# Crystals that contain tellurium compared by formation energy and mean nearest-neighbour distance

For 19 crystals that contain tellurium we calculated formation energy and mean nearest-neighbour distance with optB88-vdW, using CP2K 2026.2, and collected the results in the table. The mean atomic mass needs no calculation, since the formula already fixes it.

```
crystal             formation energy (eV/atom)  mean nearest-neighbour distance (Å)  mean atomic mass (u)
Sc2TeSe2 (R3m)                         -1.6138                               2.7519                    75
Zr2TeSeS2 (P3m1)                       -1.5215                               2.6510                    76
Y4Te3 (R-3m)                           -1.2141                               3.0730                   105
HfMoTeSe3 (P3m1)                       -0.7328                               2.6663                   106
Ti2TeSeC (Cmcm)                        -0.6744                               2.3497                    63
HfPt2TeSe5 (Cm)                        -0.6440                               2.5922                   121
Cd6TeSeS4 (Cm)                         -0.6105                               2.7335                    84
MoTeS (R3m)                            -0.5804                               2.5640                    85
TaReTe2S2 (P3m1)                       -0.4173                               2.5625                   114
NaGaTe2 (R3m)                          -0.3631                               3.0252                    87
TiMo3Te8 (P-6m2)                       -0.3219                               2.7841                   113
WTeSe (P6_3mc)                         -0.2637                               2.6401                   130
ZnCd2Hg3Te6 (P3m1)                     -0.2462                               2.8414                   138
Ge5Te2SeS2 (I4mm)                      -0.2411                               2.6187                    76
InAuTe2 (I-42d)                        -0.2322                               2.8103                   142
WMo3Te7Se (Pm)                         -0.2051                               2.7618                   120
WMo3Te7S (Pm)                          -0.1913                               2.7222                   116
Ge2SbAsTe5 (P3m1)                      -0.0940                               3.0118                   109
ReTeS (P6_3mc)                         -0.0509                               2.5257                   115
```

For these crystals, the mean nearest-neighbour distance and the mean atomic mass show no evident connection. For the mean nearest-neighbour distance, the two ends of the table are Ti2TeSeC at 2.3497 Å and Y4Te3 at 3.0730 Å. With a mean nearest-neighbour distance of 2.7335 Å for Cd6TeSeS4 and 2.7222 Å for WMo3Te7S, the two are close in mean nearest-neighbour distance. Their mean atomic masses, 84 u and 116 u, are clearly apart. These results do not show that each crystal can be made. Some of them exist only on paper.